Crystals with the bcc structure, calculated density and volume per atom

Using VASP 6.6.1 with BLYP, we computed the density and volume per atom of 9 crystals with the bcc structure. The table gives the values.

| crystal | density (g/cm³) | volume per atom (Å³) |
|---|---|---|
| Be | 1.9 | 7.8 |
| Mo | 9.7 | 16.5 |
| Pd | 10.7 | 16.5 |
| Al | 2.5 | 18.2 |
| Sb | 6.7 | 30.0 |
| Ca | 1.6 | 42.3 |
| K | 0.9 | 75.5 |
| Rb | 1.4 | 99.2 |
| Cs | 1.8 | 124.8 |

The volume per atom was largest for Cs (124.8 Å³) and smallest for Be (7.8 Å³). The volume per atom and the density mostly moved in opposite directions: where the volume per atom was larger, the density was usually lower. Sb and Be went against the tendency. The volume per atom was larger for Sb (30.0 Å³) than for Be (7.8 Å³), while the density of Sb (6.7 g/cm³) was higher than that of Be (1.9 g/cm³). The mean atomic mass of Sb was 121.8 u, against 9.0 u for Be. This heavier average outweighed its larger volume per atom and made Sb the denser crystal.